The basal-plane lattice thermal conductivity at 300 K, band gap and density shown for the following 8 crystals of space group P3m1 were obtained by calculation, with PBEsol as the method and the unnamed code as the code.

```
crystal       basal-plane lattice thermal conductivity at 300 K (W/(m K))  band gap (eV)  density (g/cm³)
MgZn2Te3                                                             10.3          1.309            5.024
MgCd2Te3                                                              5.1          1.046            5.160
AlIn3P4                                                              35.1          1.043            4.271
Si5Ge                                                                66.1          0.425            2.885
Ga3SbP2                                                              23.7          0.000            4.778
Ga4In2Sb3As3                                                         14.7          0.000            5.540
Ga4Sb3As                                                             17.4          0.000            5.521
MgHg2Te3                                                              1.9          0.000            6.556
```

As a rule, the basal-plane lattice thermal conductivity at 300 K is lower where the density is higher, though the trend is not strict. For Ga4In2Sb3As3 and MgCd2Te3, the relation is reversed. The density of Ga4In2Sb3As3 is higher (5.540 g/cm³ against 5.160 g/cm³), but its basal-plane lattice thermal conductivity at 300 K is higher (14.7 W/(m K) against 5.1 W/(m K)).

A further case is Ga4Sb3As compared with MgZn2Te3. Although Ga4Sb3As has the higher density (5.521 g/cm³ versus 5.024 g/cm³), its basal-plane lattice thermal conductivity at 300 K is higher, at 17.4 W/(m K) versus 10.3 W/(m K). Along the group series MgZn2Te3 10.3 W/(m K), MgCd2Te3 5.1 W/(m K), MgHg2Te3 1.9 W/(m K), the basal-plane lattice thermal conductivity at 300 K decreases without a break. Of all entries, MgHg2Te3 shows the lowest basal-plane lattice thermal conductivity at 300 K, 1.9 W/(m K), while Si5Ge shows the highest, 66.1 W/(m K). Taking only the 3 crystals that contain tellurium, the basal-plane lattice thermal conductivity at 300 K averages 5.8 W/(m K). The remaining crystals average 31.4 W/(m K).